**Shear modulus, bulk modulus and formation energy of crystals that contain arsenic**

Below are shear modulus, bulk modulus and formation energy of 10 crystals that contain arsenic. None of the values is measured. They were computed in VASP with PBE. The mean atomic mass column needs no calculation. The formula alone fixes it.

| crystal | shear modulus (GPa) | bulk modulus (GPa) | formation energy (eV/atom) | mean atomic mass (u) |
|---|---|---|---|---|
| Al6Sb3AsP2 (P31m) | 33.8 | 60.01 | -0.298 | 55.34 |
| Al4As3P (I-42m) | 41.5 | 70.97 | -0.521 | 45.46 |
| PbAs2O6 (P-31m) | 54.4 | 112.38 | -1.279 | 50.34 |
| Ga4Sb3As (P-43m) | 30.8 | 48.18 | -0.189 | 89.89 |
| AlIn2As2P (P3m1) | 31.7 | 58.99 | -0.304 | 72.91 |
| AlIn2As3 (I-4m2) | 29.2 | 54.22 | -0.306 | 80.23 |
| Ca3GeAs (Pm-3m) | 18.9 | 32.33 | -0.516 | 53.56 |
| TaAs (P-62m) | 41.2 | 136.79 | 0.073 | 127.94 |
| MgHfAs2 (I-42d) | 12.4 | 53.28 | -0.499 | 88.16 |
| AlInSbAs (Pm) | 25.8 | 48.22 | -0.207 | 84.62 |

The formation energy spans from -1.279 eV/atom for PbAs2O6 to 0.073 eV/atom for TaAs. The trend is positive. A higher mean atomic mass usually comes with a higher formation energy. The trend fails for MgHfAs2 and Al6Sb3AsP2. By mean atomic mass, MgHfAs2 is ahead: 88.16 u against 55.34 u. By formation energy, the result is lower for MgHfAs2: -0.499 eV/atom against -0.298 eV/atom.

Not all of these crystals are known to be makeable. The calculations do not settle this. Some exist only on paper.